**Volume per atom and formation energy, crystals of space group I-4m2**

This table gives 8 crystals of space group I-4m2 with their volume per atom and formation energy, calculated in VASP 6.6.1 with PBEsol. Mean atomic mass is not a calculated result. It follows from the formula.

```
crystal     volume per atom (Å³)  formation energy (eV/atom)  mean atomic mass (u)
YInMoSnS8                 24.745                      -0.588                  56.2
CaNiAgP2                  15.947                      -0.589                  53.7
TaInSi2O8                 10.630                      -2.606                  40.0
Al8Sb4AsP3                24.911                      -0.263                  54.4
Hg5TeS4                   27.204                      -0.151                 125.9
ZrHfTi2N4                 10.544                      -1.918                  52.7
NbVBi2O8                  14.907                      -2.079                  57.5
Si2Ge2SnC                 18.840                       0.404                  55.4
```

Volume per atom tends to be larger where formation energy is higher. Compare Si2Ge2SnC and Al8Sb4AsP3. Si2Ge2SnC has a higher formation energy (0.404 eV/atom vs -0.263 eV/atom), but its volume per atom is smaller: 18.840 Å³ vs 24.911 Å³.